Films that contain oxygen compared by surface energy and mean nearest-neighbour distance

We calculated the surface energy and mean nearest-neighbour distance of 8 films that contain oxygen with MACE-MPA-0. The calculations used MACE. The table gives the results.

| crystal | crystal structure | film | surface energy (J/m²) | mean nearest-neighbour distance (Å) |
|---|---|---|---|---|
| CoSbO4(100) | I-4m2 | 7.8 Å | 0.6 | 1.928 |
| TaNO(110) | C2/m | 11.1 Å | 0.8 | 1.930 |
| NiWO4(010) | P2/c | 16.9 Å | 1.1 | 1.893 |
| SnO2(100) | I-4 | 10.0 Å | 0.1 | 1.969 |
| La2ScInO6(010) | P2_1/c | 11.3 Å | 1.1 | 2.163 |
| LaCuSeO(100) | P4/nmm | 6.0 Å | 0.8 | 2.352 |
| Sr2ZrHfO6(001) | P2_1/c | 11.7 Å | 1.2 | 2.126 |
| MgGeO3(0001) | R-3 | 9.2 Å | 1.0 | 1.913 |

For surface energy, Sr2ZrHfO6(001) stands at the top with 1.2 J/m². SnO2(100) stands at the bottom with 0.1 J/m². We find no clear link between mean nearest-neighbour distance and surface energy in these crystals.